The table below lists 8 crystals of two elements with their Fermi velocity, density of states near the Fermi level and degree of spin polarisation near the Fermi level, all calculated with PBEsol in GPAW. Before these calculations, all structures were relaxed with PBE.

```
crystal             mean Fermi velocity (×10⁵ m/s)  DOS within 0.2 eV of the Fermi level (states/eV per atom)  degree of spin polarisation (%)
Mn2Au (I4/mmm)                                3.86                                                        0.7                             1.92
FeS (zinc blende)                             4.02                                                        0.8                            18.88
Fe3Pb (Fm-3m)                                 3.03                                                        1.0                            49.68
Co2Pd (CdI2 type)                             3.67                                                        0.9                            60.76
NiPt (R-3m)                                   3.19                                                        1.6                            66.61
Ni3Pt (Cu3Au type)                            2.53                                                        1.6                            67.45
CoAg (Cmmm)                                   3.16                                                        1.2                            74.87
AlCo3 (Cu3Au type)                            1.52                                                        1.6                            83.36
```

The degree of spin polarisation near the Fermi level is highest for AlCo3 (83.36 %) and lowest for Mn2Au (1.92 %). The degree of spin polarisation near the Fermi level and the density of states near the Fermi level mostly move together here. A crystal with a higher degree of spin polarisation near the Fermi level usually also has a higher density of states near the Fermi level. For CoAg against NiPt it works the other way: the higher degree of spin polarisation near the Fermi level belongs to CoAg (74.87 % against 66.61 %), but the density of states near the Fermi level of CoAg is lower (1.2 states/eV per atom against 1.6 states/eV per atom). On average, the degree of spin polarisation near the Fermi level is 73.00 % for the 3 crystals that contain cobalt and 40.91 % for all others.